## Results for crystals with the fluorite structure: volume per atom and density

This table gives the volume per atom and density of 11 crystals with the fluorite structure as calculated with r2SCAN in VASP 6.6.1. The mean atomic mass is given for reference and is obtained from the formula alone.

| crystal | mean atomic mass (u) | volume per atom (Å³) | density (g/cm³) |
|---|---|---|---|
| SnO2 | 50.2 | 10.90 | 7.7 |
| PbO2 | 79.7 | 12.62 | 10.5 |
| AlCu2 | 51.4 | 14.91 | 5.7 |
| NiS2 | 40.9 | 15.27 | 4.5 |
| NbP2 | 51.6 | 18.26 | 4.7 |
| GaCd2 | 98.2 | 22.52 | 7.2 |
| PbS2 | 90.4 | 25.41 | 5.9 |
| SnSe2 | 92.2 | 26.35 | 5.8 |
| PbSe2 | 121.7 | 29.48 | 6.9 |
| HgSb2 | 148.0 | 29.98 | 8.2 |
| PbTe2 | 154.1 | 36.48 | 7.0 |

The volume per atom and the mean atomic mass move mostly in the same direction: a larger volume per atom usually goes with a higher mean atomic mass. NiS2 and PbO2 go against this tendency: NiS2 has the larger volume per atom (15.27 Å³ against 12.62 Å³), yet its mean atomic mass is lower, 40.9 u against 79.7 u.